### Films that contain titanium: surface energy and work function

Here are 12 films that contain titanium with their surface energy and work function. The values come from r2SCAN calculations run in the unnamed plane-wave code.

| crystal | crystal structure | film | surface energy (J/m²) | work function (eV) |
|---|---|---|---|---|
| LaTiO3(100) | Pnma | 8.4 Å | 1.281 | 2.723 |
| HfTiCN(11-20) | R3m | 9.4 Å | 3.351 | 3.179 |
| Ti2AlN(11-20) | P6_3/mmc | 6.0 Å | 2.351 | 3.291 |
| Ti3CoPd2Ge3(010) | Amm2 | 11.5 Å | 2.048 | 3.861 |
| TiAl(110) | P4/mmm | 8.0 Å | 1.808 | 4.110 |
| TiVC2(110) | P4/mmm | 12.6 Å | 1.422 | 4.112 |
| TiNbSi4(110) | F222 | 4.1 Å | 2.004 | 4.117 |
| TiGe2(100) | Fddd | 6.2 Å | 1.638 | 4.125 |
| TiCrC2(11-20) | R-3m | 8.8 Å | 2.907 | 4.422 |
| Ti2NiIrGe2(100) | Pmn2_1 | 5.8 Å | 2.181 | 4.582 |
| TiPtSi(010) | Pnma | 9.5 Å | 2.420 | 4.714 |
| TiSiGe(001) | P2/c | 6.0 Å | 1.692 | 4.739 |

I don't see any clear relation between surface energy and work function in this table.